9 point defects in crystals that contain silicon, outward shift of the neighbours and defect formation energy. All values calculated with SevenNet-l3i5 in SevenNet.

\begin{tabular}{lrrrr}
\hline
crystal & crystal structure & defect & mean outward shift of neighbours (Å) & defect formation energy (eV) \\
\hline
WSiC2 & P6\_3mc & Si-on-C antisite (next to 1 Si and 3 W), cell of 32 atoms & 0.305 & 1.12 \\
NiSi2 & fluorite & Ni-on-Si antisite, cell of 24 atoms & 0.106 & -1.18 \\
TaW3Si7Ge & Cm & W vacancy (site 1 of 3), cell of 35 atoms & -0.013 & 3.12 \\
W2MoSi6 & C2/m & W vacancy, cell of 26 atoms & -0.014 & 2.92 \\
Si3GeO8 & C2/m & O vacancy (site 1 of 3), cell of 35 atoms & -0.019 & 5.09 \\
PdSi & Pnma & Pd vacancy, cell of 31 atoms & -0.073 & 2.02 \\
SiGeSnN4 & P2\_1/m & N-on-Ge antisite, cell of 28 atoms & -0.093 & 6.69 \\
Zn2SiGeN4 & Pc & Si-on-Ge antisite, cell of 32 atoms & -0.099 & -2.26 \\
Si5Ge3 & Cm & Ge vacancy (site 3 of 3), cell of 31 atoms & -0.344 & 2.29 \\
\hline
\end{tabular}

The outward shift of the neighbours of the Si-on-C antisite in WSiC2, 0.305 Å, is the largest in the table. That of the Ge vacancy in Si5Ge3, -0.344 Å, is the smallest. Sorting by outward shift of the neighbours gives no clear pattern in defect formation energy. The 5 crystals that contain germanium have a mean outward shift of the neighbours of -0.114 Å, the others one of 0.081 Å. The energies given are for neutral defects, with the pure elements as the source and sink of exchanged atoms.